## Calculated net spin moment per atom and band gap of crystals of space group Pmm2

For 6 crystals of space group Pmm2, we calculated the net spin moment per atom and band gap with HSEsol, using VASP 6.6.1. The results are collected in the table below. We used structures that had previously been relaxed with rev-vdW-DF2. Unlike the calculated values, the mean atomic mass comes from the formula rather than from the calculations.

| crystal | net moment per atom (μB) | band gap (eV) | mean atomic mass (u) |
|---|---|---|---|
| CrGaS2Br2 | 0.500 | 1.49 | 58 |
| Cr4S3Cl4O | 1.000 | 1.39 | 38 |
| CrGaS2Cl2 | 0.500 | 1.36 | 43 |
| CrGaS2I2 | 0.500 | 1.28 | 73 |
| Cr4Te3Cl4O | 1.100 | 0.00 | 62 |
| Cr4Se3Cl4O | 1.007 | 0.00 | 50 |

Crystals with a larger band gap mostly show a smaller net spin moment per atom, although not every pair need follow this. One exception is given by Cr4S3Cl4O and CrGaS2I2: the band gap is larger for Cr4S3Cl4O (1.39 eV) than for CrGaS2I2 (1.28 eV), while the net spin moment per atom is larger for Cr4S3Cl4O (1.000 μB) than for CrGaS2I2 (0.500 μB). Averaged over the 3 crystals that contain oxygen, the net spin moment per atom is 1.036 μB. For the remaining crystals it is 0.500 μB.